The electron affinity and band gap of films with (11-20) faces that contain phosphorus, as calculated

The table lists electron affinity and band gap for 10 films with (11-20) faces that contain phosphorus. I calculated every value with LDA, running CP2K 2026.2. Relaxation of the structures was done earlier, with PBE.

| crystal | crystal structure | film | electron affinity (eV) | band gap (eV) |
|---|---|---|---|---|
| GaAlP2(11-20) | P3m1 | 5.8 Å | 4.8 | 1.09 |
| K4ZnP2(11-20) | R-3m | 11.3 Å | 2.4 | 0.47 |
| Ga5As4P(11-20) | R3m | 4.0 Å | 3.9 | 1.54 |
| Al3InP4(11-20) | P3m1 | 9.9 Å | 4.1 | 1.56 |
| In5Sb2As2P(11-20) | R3m | 8.9 Å | 4.2 | 0.71 |
| AlGa2P3(11-20) | P3m1 | 3.9 Å | 4.0 | 1.95 |
| Al2AsP(11-20) | P3m1 | 4.0 Å | 3.9 | 2.05 |
| In3AsP2(11-20) | P3m1 | 6.4 Å | 4.7 | 0.58 |
| K2Pb2SbP(11-20) | P3m1 | 8.9 Å | 3.4 | 0.38 |
| Ga5As3P2(11-20) | R3m | 8.0 Å | 4.1 | 1.08 |

No clear link shows up between the band gap and the electron affinity in this set. The largest electron affinity belongs to GaAlP2(11-20) (4.8 eV), while K4ZnP2(11-20) has the smallest (2.4 eV).